Density and mean nearest-neighbour distance of crystals that contain germanium

The values in the table were obtained from PBE calculations in GPAW and cover the density and mean nearest-neighbour distance of 17 crystals that contain germanium. The column for mean atomic mass was filled in from the formulas, not from the calculations.

\begin{tabular}{lrrrr}
\hline
crystal & structure & density (g/cm³) & mean atomic mass (u) & mean nearest-neighbour distance (Å) \\
\hline
HgGeBiSb & R3m & 7.125 & 151 & 2.799 \\
Ge2Bi2Te5 & Cm & 6.608 & 133 & 2.877 \\
Ge3Sn7Pb2 & P3m1 & 5.899 & 122 & 2.760 \\
Ta3NbGe2Se2 & C2 & 10.980 & 117 & 2.625 \\
Ge7Pb3 & Cm & 6.466 & 113 & 2.595 \\
VWGe2 & Pmm2 & 10.329 & 95 & 2.593 \\
MnNiGeSn & F-43m & 7.524 & 76 & 2.796 \\
Mn3FeGe4 & R3 & 7.973 & 64 & 2.408 \\
Ge3SeS2 & P-3m1 & 4.794 & 60 & 2.739 \\
GePbO4 & Cmmm & 7.869 & 57 & 1.972 \\
Ti3PdSi2Ge2 & Pm & 5.778 & 56 & 2.572 \\
Zr2Ti2Si3Ge & Pm & 5.397 & 54 & 2.560 \\
CaBe2Ge2 & P4/nmm & 4.191 & 41 & 2.500 \\
TiGeO3 & cubic perovskite & 4.781 & 34 & 2.102 \\
Si7Ge3C4 & Cm & 3.800 & 33 & 2.019 \\
FeGeH2 & Cmmm & 6.312 & 33 & 1.904 \\
Mg2SiGeO6 & R3 & 4.241 & 25 & 1.872 \\
\hline
\end{tabular}

A larger mean nearest-neighbour distance tended to go with a higher mean atomic mass in this set. Comparing MnNiGeSn with Ta3NbGe2Se2 went against the tendency: the mean nearest-neighbour distance of MnNiGeSn was larger (2.796 Å against 2.625 Å), yet its mean atomic mass was lower (76 u against 117 u). Ge3SeS2 and VWGe2 were a further exception: Ge3SeS2 had the larger mean nearest-neighbour distance of the two (2.739 Å against 2.593 Å), yet its mean atomic mass was lower than that of VWGe2 (60 u against 95 u). For Ge7Pb3 and Ti3PdSi2Ge2, the mean nearest-neighbour distance was almost the same (2.595 Å and 2.572 Å), while the mean atomic mass was clearly different (113 u and 56 u). Ge2Bi2Te5 gave the largest mean nearest-neighbour distance of all the crystals listed (2.877 Å), and Mg2SiGeO6 gave the smallest mean nearest-neighbour distance (1.872 Å).